The density of states near the Fermi level and formation energy of crystals of four elements from calculation

The following table gives 14 crystals of four elements together with their density of states near the Fermi level and formation energy, as obtained from PBE+D3(BJ) calculations run in VASP. The mean atomic mass, by contrast, is not a result of the calculations. It can be found from the formula.

| crystal | DOS within 0.2 eV of the Fermi level (states/eV per atom) | mean atomic mass (u) | formation energy (eV/atom) |
|---|---|---|---|
| TaMoTe3S (P3m1) | 0.62 | 115.3 | -0.4936 |
| TaSn2SeS5 (P3m1) | 0.24 | 73.1 | -0.6484 |
| Hf2VSe2S4 (Cm) | 0.47 | 77.1 | -1.2775 |
| MoSnSe2S2 (Cm) | 0.36 | 72.8 | -0.3688 |
| Al2GePbO6 (P-3m1) | 0.12 | 43.0 | -1.9417 |
| TiPtTeSe3 (Cm) | 0.28 | 101.2 | -0.6420 |
| AlIn2Pd3I2 (I-4m2) | 0.27 | 103.7 | -0.4644 |
| HfSnP2Br2 (Pm) | 0.31 | 86.5 | -0.6187 |
| AlGaTeSe2 (R3m) | 0.25 | 76.4 | -0.4903 |
| VMoTe2S2 (P3m1) | 0.29 | 77.7 | -0.6176 |
| NbSnSe2S2 (Pm) | 0.40 | 72.3 | -0.6481 |
| LiVBrN (P-6m2) | 0.42 | 37.9 | -0.6669 |
| HfTaSeS3 (P3m1) | 0.37 | 89.1 | -1.3117 |
| Al2CuSiO6 (P-3m1) | 0.30 | 24.2 | -2.1621 |

We looked for a connection between density of states near the Fermi level and mean atomic mass in these data but found none that is clear.